**Band gaps across crystals of space group R3m**

For 18 crystals of space group R3m, the band gaps were calculated with PBEsol using GPAW, and the results are collected below. Each crystal structure had first been relaxed with LDA, and these calculations build on that. The mean atomic mass needs no calculation, since the formula alone fixes it.

| crystal | band gap (eV) | mean atomic mass (u) |
|---|---|---|
| Co3Au3Sn2 | 0.00 | 125.64 |
| CrAgTeSe | 0.00 | 91.61 |
| BiSb | 0.00 | 165.37 |
| Hg2AsI | 0.00 | 150.75 |
| Hg2AsCl | 0.00 | 127.89 |
| SnPbSb2 | 0.00 | 142.36 |
| BaCaPt3O8 | 0.50 | 68.51 |
| InCuPI | 0.56 | 84.06 |
| ScNbCo2Bi2 | 0.89 | 112.28 |
| Ga2AsP | 1.19 | 61.34 |
| HfSi2N4 | 2.36 | 41.53 |
| Si2GeN4 | 2.59 | 26.40 |
| ZrSnPb2O6 | 2.91 | 72.03 |
| ScAlN2 | 2.94 | 24.99 |
| Si3SnO8 | 3.34 | 27.58 |
| ZrSi3O8 | 4.64 | 25.29 |
| HfSi3O8 | 4.64 | 32.56 |
| Si3GeO8 | 4.91 | 23.74 |

The mean atomic mass mostly falls as the band gap rises. HfSi3O8 and ScAlN2 go against this: HfSi3O8 has a band gap of 4.64 eV and ScAlN2 one of 2.94 eV, but the mean atomic mass is 32.56 u for HfSi3O8 and 24.99 u for ScAlN2, so that of HfSi3O8 is higher. The same break in the trend shows up for ScNbCo2Bi2 and BaCaPt3O8. Although ScNbCo2Bi2 has the larger band gap of the two (0.89 eV versus 0.50 eV), its mean atomic mass (112.28 u) is higher than that of BaCaPt3O8 (68.51 u). For the 6 crystals that contain silicon, the mean band gap is 3.75 eV, while the other crystals average 0.75 eV. Measured band gaps are usually larger than those calculated with PBEsol. Keep in mind that these calculations say nothing about whether each crystal can be made. Some are known only from calculations.